Calculated band gaps, crystals of space group C2/m that contain germanium

We calculate band gaps for 6 crystals of space group C2/m that contain germanium with revTPSS, running VASP, and list the results below. Before these calculations, another method, r2SCAN, relaxes the crystal structures. Mean atomic mass needs no calculation. The formula fixes it.

| crystal | mean atomic mass (u) | band gap (eV) |
|---|---|---|
| NbWSi2Ge2 | 79.7 | 0.0 |
| SiGe2Sn3N6 | 51.1 | 0.0 |
| Cd3SiGe2N6 | 49.6 | 0.6 |
| Ga2In2GeO8 | 43.8 | 1.7 |
| Zn3SiGe2N6 | 37.8 | 1.3 |
| Mg3SiGe2N6 | 27.5 | 3.1 |

The mean atomic mass and the band gap tend to move in opposite directions: a higher mean atomic mass usually comes with a smaller band gap. Ga2In2GeO8 and Zn3SiGe2N6 do not fit the tendency. With the higher mean atomic mass (43.8 u against 37.8 u), Ga2In2GeO8 still has the larger band gap (1.7 eV against 1.3 eV).